# Computed outward shift of the neighbours, defect formation energy and maximum shift of a host atom of tin vacancies in crystals that contain tin

For 14 tin vacancies in crystals that contain tin, the following table gives the outward shift of the neighbours, defect formation energy and maximum shift of a host atom. These values come from calculations with PBEsol, carried out in VASP 6.6.1.

| crystal | crystal structure | defect | mean outward shift of neighbours (Å) | defect formation energy (eV) | max. shift of a host atom (Å) |
|---|---|---|---|---|---|
| MnAuSn | half-Heusler | Sn vacancy, cell of 23 atoms | 0.0 | 2.79 | 0.032 |
| Nb3Sn | Pm-3n | Sn vacancy, cell of 31 atoms | 0.0 | 4.74 | 0.042 |
| SnP3 | R-3m | Sn vacancy, cell of 31 atoms | 0.0 | 1.18 | 0.070 |
| SiSnC2 | P3m1 | Sn vacancy (site 2 of 2), cell of 31 atoms | 0.1 | 5.80 | 0.076 |
| GeSn3O8 | Immm | Sn vacancy (site 1 of 2), cell of 23 atoms | 0.0 | 11.99 | 0.089 |
| InAg6Sn | P4/mmm | Sn vacancy, cell of 31 atoms | -0.1 | 0.93 | 0.107 |
| Sn3PbO8 | Cmmm | Sn vacancy (site 1 of 2), cell of 23 atoms | 0.1 | 12.29 | 0.123 |
| Hf3Sn3N8 | R-3m | Sn vacancy (6-fold site), cell of 27 atoms | 0.1 | 7.04 | 0.139 |
| Si2Sn | I4/mmm | Sn vacancy, cell of 26 atoms | -0.1 | 0.97 | 0.160 |
| SnC | P6_3mc | Sn vacancy (site 1 of 2), cell of 31 atoms | 0.2 | 7.77 | 0.211 |
| TiSnO4 | Pmn2_1 | Sn vacancy, cell of 23 atoms | 0.1 | 11.48 | 0.317 |
| ZnSnO3 | R32 | Sn vacancy, cell of 39 atoms | 0.2 | 9.84 | 0.319 |
| VSnO4 | Cmmm | Sn vacancy, cell of 23 atoms | 0.1 | 3.27 | 0.420 |
| SiSn | Imm2 | Sn vacancy (site 1 of 3), cell of 29 atoms | -0.8 | 1.21 | 2.552 |

Crystals with a larger outward shift of the neighbours tend to have a higher defect formation energy as well, although this is a tendency rather than a strict rule. The Sn vacancy in SiSnC2 and the Sn vacancy in GeSn3O8 run against this tendency. The Sn vacancy in SiSnC2 has the larger outward shift of the neighbours (0.1 Å against 0.0 Å), while its defect formation energy of 5.80 eV is lower than the 11.99 eV of the Sn vacancy in GeSn3O8.

These are neutral defects, and their energies are stated for the exchange of atoms with the pure elements.